The longitudinal speed of sound, mean nearest-neighbour distance and shear modulus of crystals that contain tin

The table below gives the longitudinal speed of sound, mean nearest-neighbour distance and shear modulus of 10 crystals that contain tin, calculated with MACE-MPA-0 in MACE. It is worth remembering that these calculations do not settle whether the crystals can be made. Several of them may exist only on paper.

```
crystal                longitudinal speed of sound (km/s)  mean nearest-neighbour distance (Å)  shear modulus (GPa)
Si3SnC4 (P-43m)                                     8.637                                1.950               116.13
WSnO4 (P4/mmm)                                      6.412                                2.182                92.08
ZrHfSiSnO8 (I-4m2)                                  6.744                                1.859                59.95
MnCdSn2O6 (R3)                                      5.625                                2.101                47.51
Si4Ge3Sn2Pb2C5 (Pm)                                 4.417                                2.091                29.13
ScPdSn (half-Heusler)                               4.130                                2.792                27.70
Si4GeSnC2 (I-4)                                     5.744                                2.082                26.94
Ni3Au3Sn2 (Pm)                                      3.376                                2.644                21.18
SnPb3O (Pm-3m)                                      3.012                                2.746                17.32
Ag2AuSn (Pm)                                        2.856                                2.968                15.22
```

Compare mean nearest-neighbour distance and longitudinal speed of sound and you find that the larger the mean nearest-neighbour distance, the lower the longitudinal speed of sound, in most but not all cases. A counterexample is WSnO4, which has a larger mean nearest-neighbour distance than Si4Ge3Sn2Pb2C5 (2.182 Å against 2.091 Å) and still a longitudinal speed of sound that is higher (6.412 km/s against 4.417 km/s). If we sort the table by mean nearest-neighbour distance, Ag2AuSn comes out on top with 2.968 Å and ZrHfSiSnO8 at the bottom with 1.859 Å.